**Computed maximum shift of a host atom, defect formation energy and outward shift of the neighbours for a set of point defects in crystals that contain gallium**

For each of 9 point defects in crystals that contain gallium, the workflow calculated the maximum shift of a host atom, defect formation energy and outward shift of the neighbours with PBEsol, using VASP. The results are collected in the following table.

| crystal | crystal structure | defect | max. shift of a host atom (Å) | defect formation energy (eV) | mean outward shift of neighbours (Å) |
|---|---|---|---|---|---|
| GaAlP2 | P3m1 | Al-on-P antisite (site 4 of 6), cell of 36 atoms | 0.17 | 4.0 | 0.15 |
| Al2GaIn2P5 | Imm2 | Al-on-In antisite, cell of 30 atoms | 0.15 | -0.7 | -0.14 |
| LiGa2Cd | P2/m | Ga vacancy (site 2 of 2), cell of 23 atoms | 0.11 | 0.5 | -0.03 |
| YAl4GaN6 | Cm | Ga-on-Al antisite (site 4 of 4), cell of 36 atoms | 0.06 | 1.8 | 0.05 |
| Al2Ga2InN5 | R3m | Ga vacancy (site 2 of 2), cell of 29 atoms | 0.24 | 7.2 | 0.23 |
| LuGa3 | Cu3Au type | Ga vacancy, cell of 31 atoms | 0.07 | 0.5 | -0.04 |
| Al2GaIn3N6 | P3m1 | Ga-on-Al antisite (site 1 of 2), cell of 36 atoms | 0.05 | 1.6 | 0.05 |
| Ga2InN3 | P6_3mc | Ga vacancy (site 1 of 2), cell of 35 atoms | 0.38 | 7.4 | 0.27 |
| Al2GaInN4 | Pm | In-on-Ga antisite, cell of 32 atoms | 0.16 | 1.7 | 0.15 |

Looking at the maximum shift of a host atom column, the Ga vacancy in Ga2InN3 stands at the top with 0.38 Å, whereas the Ga-on-Al antisite in Al2GaIn3N6, at 0.05 Å, has the smallest maximum shift of a host atom of the table. Comparing the columns shows that a larger maximum shift of a host atom mostly accompanies a larger outward shift of the neighbours, even if the pattern has exceptions. The comparison between the Ga-on-Al antisite in Al2GaIn3N6 and the Al-on-In antisite in Al2GaIn2P5 departs from this pattern, since the Ga-on-Al antisite in Al2GaIn3N6 has the larger outward shift of the neighbours, 0.05 Å against -0.14 Å, while its maximum shift of a host atom is smaller, 0.05 Å against 0.15 Å. Here the defects carry no charge, and their energies are stated relative to exchanging atoms with the pure elements.